### Results for sheets that contain nitrogen: mean nearest-neighbour distance and layer spacing

This table holds mean nearest-neighbour distance and layer spacing of 14 sheets that contain nitrogen, all worked out by calculation in MACE with MACE-MPA-0+D3(BJ).

| crystal | form | mean nearest-neighbour distance (Å) | layer spacing (Å) |
|---|---|---|---|
| FeSn2C6N6 | 2 layers | 1.3615 | 5.728 |
| BiAsN2F2 | 2 layers | 1.8407 | 6.417 |
| Ga4N3Cl3 | 2 layers | 1.9631 | 7.197 |
| Ti2BrN2Cl | 3 layers | 2.1751 | 8.081 |
| HfTiN2Cl2 | 2 layers | 2.1823 | 8.061 |
| TiBrN | 2 layers | 2.2018 | 8.291 |
| ZrTiN2Cl2 | 2 layers | 2.2140 | 8.082 |
| ScNbBr2N2 | 2 layers | 2.2790 | 8.384 |
| ZrHf2TiBr4N4 | 2 layers | 2.2796 | 8.561 |
| HfNCl | 2 layers | 2.3165 | 9.204 |
| ZrHfN2Cl2 | 2 layers | 2.3352 | 9.263 |
| ZrTiI2N2 | 2 layers | 2.3419 | 9.453 |
| Hf2BrN2Cl | 2 layers | 2.3448 | 9.407 |
| ZrBrN | 2 layers | 2.3598 | 8.516 |

Crystals with a larger layer spacing mostly have a larger mean nearest-neighbour distance as well. ZrHfN2Cl2 goes against this. Its layer spacing is larger than that of ZrBrN (9.263 Å against 8.516 Å), yet its mean nearest-neighbour distance is smaller (2.3352 Å against 2.3598 Å). Of the crystals listed, ZrBrN has the largest mean nearest-neighbour distance (2.3598 Å). The smallest belongs to FeSn2C6N6 (1.3615 Å).